The table lists defect formation energy, maximum shift of a host atom and outward shift of the neighbours for 12 cadmium vacancies in crystals that contain tellurium. All values were calculated with PBEsol in the unnamed plane-wave code.

| crystal | crystal structure | defect | defect formation energy (eV) | max. shift of a host atom (Å) | mean outward shift of neighbours (Å) |
|---|---|---|---|---|---|
| ZnCd2TeSe2 | Cm | Cd vacancy (site 4 of 4), cell of 35 atoms | 2.66 | 0.316 | −0.253 |
| ZnCd5Te5S | P3m1 | Cd vacancy (site 4 of 5), cell of 35 atoms | 2.72 | 0.421 | 0.046 |
| MgZnCd2Te3Se | P1 | Cd vacancy (site 1 of 2), cell of 31 atoms | 2.74 | 0.289 | −0.213 |
| ZnCd3Te2S2 | Cmm2 | Cd vacancy (site 1 of 2), cell of 31 atoms | 2.33 | 0.703 | −0.326 |
| Zn5Cd5Te8S2 | Cm | Cd vacancy (site 4 of 5), cell of 39 atoms | 2.05 | 0.343 | −0.272 |
| HgCdTe2 | P3m1 | Cd vacancy, cell of 35 atoms | 2.12 | 0.322 | −0.295 |
| Cd2TeSe | C222 | Cd vacancy, −3.6% biaxial strain in the (110) plane, cell of 31 atoms | 2.43 | 0.436 | −0.315 |
| Cd5TeSeS3 | R3m | Cd vacancy (site 4 of 5), cell of 29 atoms | 3.49 | 0.365 | −0.093 |
| MgCdTe2 | P3m1 | Cd vacancy, cell of 35 atoms | 2.83 | 0.306 | −0.254 |
| CdTe | wurtzite | Cd vacancy, cell of 35 atoms | 2.47 | 0.307 | −0.268 |
| Zn2Cd3TeS4 | I-4m2 | Cd vacancy (next to 4 S), cell of 29 atoms | 3.49 | 0.177 | −0.116 |
| Cd5TeSe2S2 | I-4m2 | Cd vacancy (next to 4 S), cell of 29 atoms | 3.72 | 0.191 | −0.032 |

3.72 eV for the Cd vacancy in Cd5TeSe2S2 is the highest defect formation energy listed. The lowest is 2.05 eV, for the Cd vacancy in Zn5Cd5Te8S2. Crystals with a larger outward shift of the neighbours mostly have a higher defect formation energy as well. Against the trend, the Cd vacancy in ZnCd5Te5S has a larger outward shift of the neighbours than the Cd vacancy in Zn2Cd3TeS4, 0.046 Å against −0.116 Å, and a defect formation energy that is lower, 2.72 eV against 3.49 eV.

For these energies, the defects carry no charge and atoms are exchanged with the pure elements.